Here are 17 crystals of space group P4/nmm with their longitudinal speed of sound and elastic constant C44. None of these numbers were measured. They come from PBEsol calculations run in VASP.

```
crystal  longitudinal speed of sound (km/s)  C44 (GPa)
CsKS                                    3.0       6.21
KNaTe                                   3.2       9.33
PbIF                                    2.2      10.40
RbCdP                                   3.3      12.82
SrSnP                                   4.1      18.90
ZrCuPb2                                 3.4      21.66
BaSrF4                                  4.7      28.17
CaMgSi                                  6.7      37.32
Cu2Sb                                   4.4      43.41
ThTeO                                   4.3      77.71
ZrSiSe                                  6.1      88.94
TiSiSe                                  6.8      97.57
HfSiSe                                  5.1      99.03
WSiAs                                   5.4      99.21
TiAu                                    4.6     100.82
TaVN                                    6.6     130.64
YScN2                                   8.4     138.06
```

In most cases, the crystal with the higher longitudinal speed of sound also has the higher elastic constant C44. CaMgSi and TiAu go against the trend. The longitudinal speed of sound is 6.7 km/s for CaMgSi and 4.6 km/s for TiAu. But the elastic constant C44 is 37.32 GPa for CaMgSi and 100.82 GPa for TiAu, so it is lower for CaMgSi. The longitudinal speed of sound ranges from 2.2 km/s for PbIF up to 8.4 km/s for YScN2. Split the table in two. The 5 crystals that contain silicon average 6.0 km/s in longitudinal speed of sound, the rest 4.3 km/s. The longitudinal speed of sound drops steadily in the series TiSiSe 6.8 km/s, ZrSiSe 6.1 km/s, HfSiSe 5.1 km/s. Each step replaces one element with the next one down the same group.